The table covers 11 crystals of three elements. Its columns give the density and volume per atom, computed with SevenNet-0 in SevenNet 0.13.0.

\begin{tabular}{lrrr}
\hline
crystal & structure & density (g/cm³) & volume per atom (Å³) \\
\hline
TaNbN2 & Amm2 & 11.37 & 11.02 \\
Hf2Co21B6 & Fm-3m & 9.35 & 10.16 \\
Mn3Fe2Co3 & R-3m & 8.50 & 11.07 \\
Zr4CN3 & R-3m & 6.96 & 12.50 \\
HfSiSe4 & P-4m2 & 6.41 & 22.55 \\
LuVO4 & I4\_1/amd & 6.13 & 13.08 \\
Mo6SnS8 & R-3 & 5.55 & 18.96 \\
CaCdO2 & P4/mmm & 5.52 & 13.89 \\
ScBAs2 & Amm2 & 4.68 & 18.23 \\
NbAsO5 & P4/nmm & 4.28 & 13.74 \\
Rb3NbO8 & I-42m & 3.66 & 18.04 \\
\hline
\end{tabular}

The largest volume per atom belongs to HfSiSe4, with 22.55 Å³. The smallest volume per atom belongs to Hf2Co21B6, with 10.16 Å³. Crystals with a higher density tend to have a smaller volume per atom. The rule is not strict. Compare HfSiSe4 and NbAsO5. HfSiSe4 has the higher density, 6.41 g/cm³ against 4.28 g/cm³. But its volume per atom, 22.55 Å³, is larger than the 13.74 Å³ of NbAsO5. Density is mean atomic mass divided by volume per atom. For HfSiSe4 the mean mass is 87 u, and for NbAsO5 it is 35 u. So HfSiSe4 is denser, even with the larger volume per atom.